### Point defects in crystals that contain silver, with maximum shift of a host atom and density of states near the Fermi level

We calculated the maximum shift of a host atom and density of states near the Fermi level of 17 point defects in crystals that contain silver with PBEsol, using VASP 6.6.1. The table collects the results.

\begin{tabular}{lrrrr}
\hline
crystal & crystal structure & defect & max. shift of a host atom (Å) & DOS within 0.4 eV of the Fermi level (states/eV per atom) \\
\hline
Ag6AuPd & P4/mmm & Au-on-Pd antisite, cell of 32 atoms & 0.0 & 0.248 \\
MgZnAg6 & P4/mmm & Zn-on-Mg antisite, cell of 32 atoms & 0.0 & 0.285 \\
Li2AlAg & F-43m & Ag-on-Li antisite (next to 4 Al and 4 Li), cell of 32 atoms & 0.0 & 0.320 \\
InAg3 & P-3m1 & Ag vacancy (next to 12 Ag), cell of 35 atoms & 0.1 & 0.283 \\
AgPt & R-3m & Pt vacancy, cell of 31 atoms & 0.1 & 0.492 \\
Ag5Pb2O6 & P-31m & Ag vacancy (6-fold site), cell of 25 atoms & 0.1 & 0.086 \\
Al6Ag & C2/m & Al vacancy (next to 3 Ag and 9 Al), cell of 27 atoms & 0.1 & 0.424 \\
Ag & hcp & C interstitial, cell of 37 atoms & 0.1 & 0.280 \\
Al3Cu3AgPt5 & P2/m & Cu vacancy (next to 4 Al and 8 Pt), cell of 23 atoms & 0.1 & 0.243 \\
AgPd2Sn2 & P3m1 & Pd-on-Ag antisite, cell of 30 atoms & 0.1 & 0.342 \\
Al3CuAg & P3m1 & Al vacancy (12-fold site), cell of 29 atoms & 0.1 & 0.290 \\
LiAgIr2O6 & R3 & Ag-on-Li antisite, cell of 40 atoms & 0.2 & 0.671 \\
InAg2Sn & P4/mmm & Sn vacancy, cell of 31 atoms & 0.3 & 0.341 \\
Mg14AgSb & P-6m2 & Mg vacancy (next to 2 Ag and 10 Mg), cell of 31 atoms & 0.3 & 0.407 \\
NaAg2 & cubic Laves & N interstitial, cell of 25 atoms & 0.4 & 0.280 \\
AgSe & zinc blende & Se vacancy, cell of 31 atoms & 0.7 & 0.747 \\
SrAg4SbP & R3m & Sb vacancy, cell of 27 atoms & 0.9 & 0.206 \\
\hline
\end{tabular}

The density of states near the Fermi level ranges from 0.086 states/eV per atom for the Ag vacancy in Ag5Pb2O6 up to 0.747 states/eV per atom for the Se vacancy in AgSe. No clear link between the density of states near the Fermi level and the maximum shift of a host atom shows up in these rows.